Crystals of two elements: volume per atom and elastic constant C11

Using Quantum ESPRESSO at the WC level, we obtained the volume per atom and elastic constant C11 of 8 crystals of two elements, as listed below.

| crystal | structure | volume per atom (Å³) | C11 (GPa) |
|---|---|---|---|
| MgSc | CsCl type | 22.79 | 65.75 |
| Cu2Se | Pn-3m | 22.53 | 63.66 |
| ZnSe | zinc blende | 22.34 | 90.09 |
| GeSe | rock salt | 21.59 | 188.21 |
| VSe | rock salt | 17.75 | 182.21 |
| Ag2O | Pn-3m | 17.40 | 89.97 |
| Al2Co | antifluorite | 14.68 | 202.28 |
| TaC | rock salt | 11.01 | 752.39 |

The elastic constant C11 ranges from 63.66 GPa for Cu2Se to 752.39 GPa for TaC. With few exceptions, the elastic constant C11 is lower where the volume per atom is larger. One departure from this trend involves GeSe and Ag2O: although the volume per atom of GeSe is larger (21.59 Å³ versus 17.40 Å³), its elastic constant C11, 188.21 GPa, is higher than that of Ag2O, 89.97 GPa.